Mean nearest-neighbour distance, density and formation energy of crystals that contain titanium, as calculated

Each row is one of 13 crystals that contain titanium, and the columns give the mean nearest-neighbour distance, density and formation energy. The numbers are calculated, using MACE-MPA-0 as implemented in MACE.

| crystal | mean nearest-neighbour distance (Å) | density (g/cm³) | formation energy (eV/atom) |
|---|---|---|---|
| Ti3Ni5 (Amm2) | 2.4940 | 7.19 | -0.3654 |
| Ti3AlNi4 (Im-3m) | 2.5833 | 6.34 | -0.4123 |
| HfTiSi4 (P2/c) | 2.5680 | 6.20 | -0.4935 |
| TiNbC (R3m) | 2.1398 | 6.16 | -0.5835 |
| TiNiSiGe (Pm) | 2.4195 | 6.00 | -0.3815 |
| Zr2HfTiO8 (Immm) | 2.0352 | 5.93 | -3.4339 |
| Ti3Ni3Si2B (P-62m) | 2.3715 | 5.79 | -0.4642 |
| TiSbTe2Se2 (Pm) | 2.6771 | 5.24 | -0.5412 |
| TiPbS3 (Amm2) | 2.3816 | 5.02 | -0.8489 |
| Ti3Al2Cu (P2/m) | 2.7349 | 4.63 | -0.2846 |
| ZrTiSi2O8 (I-4) | 1.7360 | 4.62 | -3.0178 |
| TiAl4Co (Amm2) | 2.5693 | 4.08 | -0.3425 |
| Ti3SnO8 (P3m1) | 1.8254 | 2.07 | -2.7301 |

- In general, a higher formation energy comes with a larger mean nearest-neighbour distance in this table, with some exceptions.
- Not every pair fits. For Ti3Ni5 the formation energy is -0.3654 eV/atom and for TiSbTe2Se2 it is -0.5412 eV/atom, so Ti3Ni5 is ahead there. Its mean nearest-neighbour distance, however, is smaller: 2.4940 Å for Ti3Ni5, 2.6771 Å for TiSbTe2Se2.
- The formation energy is highest for Ti3Al2Cu (-0.2846 eV/atom) and lowest for Zr2HfTiO8 (-3.4339 eV/atom).
- If we split the table, the 3 crystals that contain oxygen average -3.0606 eV/atom in formation energy, and the others average -0.4718 eV/atom.